Here we list 6 crystals of space group I4/mmm together with their basal-plane Drude plasma energy and c-axis product of resistivity and mean free path. The values are results of PBEsol calculations that we run in SIESTA 5.4.2.

| crystal | basal-plane Drude plasma energy (eV) | c-axis product of resistivity and mean free path (×10⁻¹⁶ Ω m²) |
|---|---|---|
| Sn | 11.7 | 6.70 |
| In | 10.8 | 7.61 |
| LaC2 | 5.5 | 9.81 |
| LaN2 | 4.9 | 5.76 |
| TiH2 | 3.1 | 13.53 |
| LaO2 | 1.3 | 4.03 |

The c-axis product of resistivity and mean free path ranges from 4.03 ×10⁻¹⁶ Ω m² for LaO2 to 13.53 ×10⁻¹⁶ Ω m² for TiH2. We find no clear link between basal-plane Drude plasma energy and c-axis product of resistivity and mean free path in these data.